Crystals of space group I-4: band gap, mean nearest-neighbour distance and density

For 14 crystals of space group I-4, the band gap, mean nearest-neighbour distance and density were calculated in SIESTA 5.4.2 with PBE+D3(BJ). The results are tabulated here. The column of mean atomic mass comes from the chemical formula alone.

| crystal | band gap (eV) | mean atomic mass (u) | mean nearest-neighbour distance (Å) | density (g/cm³) |
|---|---|---|---|---|
| SrLa4HgSe8 | 0.69 | 105.4 | 2.9681 | 6.6 |
| La4MgHgSe8 | 0.77 | 100.9 | 2.8562 | 6.5 |
| In2CdTe4 | 0.80 | 121.8 | 2.8394 | 5.7 |
| MgZnCdHgTe4 | 0.90 | 114.1 | 2.7238 | 5.7 |
| Ga2CdTe4 | 1.12 | 108.9 | 2.6918 | 5.6 |
| Cu2ZnSnSe4 | 0.00 | 78.4 | 2.4561 | 5.5 |
| In4Sb2AsP | 0.00 | 101.1 | 2.6628 | 5.4 |
| ZnIn2Se4 | 0.97 | 87.3 | 2.5415 | 5.4 |
| ZnGa2Se4 | 1.49 | 74.4 | 2.4604 | 5.1 |
| Al2CdTe4 | 1.80 | 96.7 | 2.6750 | 5.0 |
| Al2CuAgSe4 | 1.18 | 67.7 | 2.4435 | 4.8 |
| Cu2ZnSnS4 | 0.25 | 54.9 | 2.3170 | 4.6 |
| AlInCu2S4 | 1.03 | 49.6 | 2.3113 | 4.2 |
| BPO4 | 7.75 | 17.6 | 1.4884 | 2.9 |

Of all entries, SrLa4HgSe8 shows the largest mean nearest-neighbour distance (2.9681 Å) and BPO4 the smallest mean nearest-neighbour distance (1.4884 Å). A larger mean nearest-neighbour distance mostly goes with a higher density in this table. Al2CdTe4 runs against this: its mean nearest-neighbour distance is larger than that of Cu2ZnSnSe4 (2.6750 Å against 2.4561 Å), yet its density is lower (5.0 g/cm³ against 5.5 g/cm³). Along Al2CdTe4 2.6750 Å, Ga2CdTe4 2.6918 Å, In2CdTe4 2.8394 Å, one element moves down its group and the mean nearest-neighbour distance grows each time.